**Shear modulus and bulk modulus of crystals of three elements**

Here are the shear modulus and bulk modulus for 14 crystals of three elements. All values were calculated with MACE-MPA-0, using MACE 0.3.16.

```
crystal    structure  shear modulus (GPa)  bulk modulus (GPa)
Ca2MgS3         Immm                   40               60.04
Ti2NbO6         C222                   11               67.30
Zr3Hf4Mn        Pmm2                   33               77.56
ZnSiP2         P-4m2                   40               87.88
HfGeO4         F-43m                   17               92.97
TaNb3P4         C2/m                   59              109.39
Al2Co3Ag3       Fmmm                   53              126.25
In2Ni3Au       P-3m1                   37              135.07
VMoP2           Imm2                  136              197.13
Be4GaRe        F-43m                   74              230.96
Ta8B3C          P422                  123              262.50
ZrTaC2        P4/mmm                  219              328.58
Ta2WN3           R32                  130              372.43
TaMo2N3        P-62m                  170              404.77
```

As a rule, a higher bulk modulus goes with a higher shear modulus in this table, with some exceptions. Compare HfGeO4 and Ca2MgS3: the bulk modulus is higher for HfGeO4 (92.97 GPa, against 60.04 GPa), but the shear modulus is lower (17 GPa, against 40 GPa). In2Ni3Au and TaNb3P4 go against the tendency as well: In2Ni3Au has the higher bulk modulus (135.07 GPa against 109.39 GPa), yet its shear modulus of 37 GPa is lower than the 59 GPa of TaNb3P4.